# Computed band gaps for a set of crystals that contain oxygen

Calculated values of band gaps are reported here for 8 crystals that contain oxygen. They were obtained with Quantum ESPRESSO 7.5 at the r2SCAN level. All calculations used structures that had been relaxed beforehand with PBE. Unlike the other columns, the mean atomic mass is obtained from the formula alone and not from the calculations.

<table>
<tr><th>crystal</th><th>structure</th><th>mean atomic mass (u)</th><th>band gap (eV)</th></tr>
<tr><td>Ba3HfTi2O9</td><td>Pmm2</td><td>55.35</td><td>2.601</td></tr>
<tr><td>TiWO4</td><td>Cmmm</td><td>49.28</td><td>0.000</td></tr>
<tr><td>HfMoO4F2</td><td>Pmmm</td><td>47.05</td><td>0.000</td></tr>
<tr><td>Zr8O13</td><td>R-3</td><td>44.66</td><td>0.853</td></tr>
<tr><td>ZnO</td><td>zinc blende</td><td>40.69</td><td>1.086</td></tr>
<tr><td>ZrTi3O8</td><td>P1</td><td>30.23</td><td>3.112</td></tr>
<tr><td>TiO2</td><td>P4_2/nmc</td><td>26.62</td><td>3.072</td></tr>
<tr><td>SiO2</td><td>P3_121</td><td>20.03</td><td>6.236</td></tr>
</table>

On the whole, the band gap tends to be smaller where the mean atomic mass is higher. The trend does not hold for Ba3HfTi2O9 and HfMoO4F2. The mean atomic mass is higher for Ba3HfTi2O9 (55.35 u) than for HfMoO4F2 (47.05 u), but the band gap of Ba3HfTi2O9, 2.601 eV, is larger than the 0.000 eV of HfMoO4F2.